The 11 crystals of the NiAs type considered here were each calculated with PBE, using Quantum ESPRESSO, and their Fermi velocity, density, density of states near the Fermi level and lattice parameter c are collected in the table.

```
crystal,mean Fermi velocity (×10⁵ m/s),density (g/cm³),DOS within 0.2 eV of the Fermi level (states/eV per atom),c (Å)
AlCu,8.72,5.5,0.24,8.160
GaBi,9.33,8.6,0.60,7.653
CdTe,4.46,6.8,0.22,7.147
InP,6.51,5.6,0.37,6.608
GaP,7.29,4.8,0.38,6.141
MgPb,8.04,6.7,0.52,6.114
AlP,5.85,3.0,0.16,5.779
WC,4.05,15.3,0.29,5.755
PtPb,7.39,14.4,0.53,5.548
CoTe,3.34,8.7,0.91,5.307
CoSe,3.37,7.8,1.00,5.209
```

Of all entries, GaBi has the highest Fermi velocity and CoTe the lowest Fermi velocity, at 9.33 ×10⁵ m/s and 3.34 ×10⁵ m/s respectively. For most pairs of crystals in the table, the one with the larger lattice parameter c also has the higher Fermi velocity.

An exception is CdTe. Its lattice parameter c (7.147 Å) is larger than that of PtPb (5.548 Å), yet its Fermi velocity, 4.46 ×10⁵ m/s, is lower than the 7.39 ×10⁵ m/s of PtPb. Moving down the group for the element that varies gives AlP 5.85 ×10⁵ m/s, GaP 7.29 ×10⁵ m/s, InP 6.51 ×10⁵ m/s, a sequence in which the Fermi velocity follows no single direction.